Below are the effective electron mass, band gap and density of 6 crystals that contain boron. None of these numbers comes from experiment. They were all calculated in VASP at the PBEsol level.

```
crystal   structure  electron mass (mₑ)  band gap (eV)  density (g/cm³)
Al3B4N7         R3m                 0.4          2.882            3.362
B12AsP          R3m                 0.4          2.495            3.129
YGaBN3         P3m1                 0.2          1.643            5.124
B5Sb3As2       Imm2                 0.3          0.548            5.855
Sc2GaBN4         Pm                 0.8          1.792            4.549
Ta3B3N8         P-6                 1.0          1.226            7.314
```

The density and the band gap tend to move in opposite directions in this table. A crystal with a higher density will most often have a smaller band gap. A few may break the pattern. Not every pair follows the trend. For Al3B4N7 the density is 3.362 g/cm³ and the band gap is 2.882 eV. For B12AsP they are 3.129 g/cm³ and 2.495 eV. So Al3B4N7 has the higher density, but its band gap is larger. Start with the extremes. Al3B4N7 has the largest band gap in the table, at 2.882 eV. B5Sb3As2 has the smallest, at 0.548 eV.